### Point defects in crystals that contain nitrogen compared by maximum atomic spin moment and maximum gap near the Fermi level

The table lists 8 point defects in crystals that contain nitrogen with their maximum atomic spin moment and maximum gap near the Fermi level. We calculate all values with PW91 in SIESTA 5.4.2. All structures are first relaxed with PBEsol. Only then do we compute the values.

| crystal | crystal structure | defect | max. spin moment of an atom (μB) | max. gap near the Fermi level (eV) |
|---|---|---|---|---|
| Si5GeN8 | Pm | Si vacancy (site 4 of 5), cell of 27 atoms | 0.8 | 2.9 |
| Si3N4 | P31c | close pair of C dopants, cell of 28 atoms | 0.7 | 2.9 |
| Ge2SiN4 | Cc | Ge vacancy (site 1 of 2), cell of 27 atoms | 0.6 | 1.9 |
| SiGe2Sn3N8 | Pm | 12.5% C | 0.6 | 0.3 |
| Si2GeN4 | Cc | C-doped, cell of 28 atoms | 0.5 | 1.7 |
| SiGe3N4O2 | P1 | N vacancy (site 1 of 4), cell of 29 atoms | 0.3 | 1.5 |
| Sc3In2N5 | C2/m | N interstitial, cell of 31 atoms | 0.3 | 0.2 |
| BN | wurtzite | Hg-doped, cell of 36 atoms | 0.2 | 4.4 |

Hg-doped BN has the largest maximum gap near the Fermi level in the table, at 4.4 eV. The N interstitial in Sc3In2N5 has the smallest, at 0.2 eV. Compare the maximum atomic spin moment with the maximum gap near the Fermi level. No clear trend links them in this set.